We calculated the volume per atom and density for 16 crystals of two elements and collected the results in the table below. The method was PBE, and the program was VASP. Unlike the other columns, the mean atomic mass needed no calculation. We worked it out from the formula.

| crystal | mean atomic mass (u) | volume per atom (Å³) | density (g/cm³) |
|---|---|---|---|
| LiC2 (Cmmm) | 10.3 | 13.2 | 1.30 |
| B6N (Im-3m) | 11.3 | 8.4 | 2.23 |
| Be3S5 (R-3m) | 23.4 | 13.7 | 2.85 |
| ZnO5 (F-43m) | 24.2 | 9.0 | 4.47 |
| Ti2Si3 (P4/mmm) | 36.0 | 27.9 | 2.15 |
| Ti2Cl (P4/mmm) | 43.7 | 16.7 | 4.35 |
| Ca3As (Im-3m) | 48.8 | 34.9 | 2.32 |
| Ca2Se (I4/mmm) | 53.0 | 29.8 | 2.95 |
| Mg2Hf (antifluorite) | 75.7 | 27.9 | 4.51 |
| Sb3S2 (Pm-3m) | 85.9 | 28.1 | 5.08 |
| Hf3S5 (F-43m) | 87.0 | 35.5 | 4.07 |
| HfN (P6/mmm) | 96.2 | 20.2 | 7.90 |
| BeOs (rock salt) | 99.6 | 11.5 | 14.34 |
| KPt (CsCl type) | 117.1 | 25.9 | 7.52 |
| CdTe3 (I4/mmm) | 123.8 | 30.8 | 6.68 |
| Ta5W (Pmmm) | 181.4 | 18.3 | 16.48 |

The mean atomic mass and the density tended to move together. Crystals whose mean atomic mass was higher mostly had a density that was higher. Not all crystals followed this. Compared with ZnO5, Ca3As had a higher mean atomic mass, 48.8 u against 24.2 u, and still a lower density, 2.32 g/cm³ against 4.47 g/cm³. At first it may seem odd that Ca3As was less dense than ZnO5 while having heavier atoms. The explanation was the space each atom occupied, 34.9 Å³ for Ca3As against 9.0 Å³ for ZnO5. Density is mean atomic mass divided by volume per atom, and here the volume won. Of all the crystals, Ta5W had the highest density (16.48 g/cm³), while LiC2 had the lowest (1.30 g/cm³).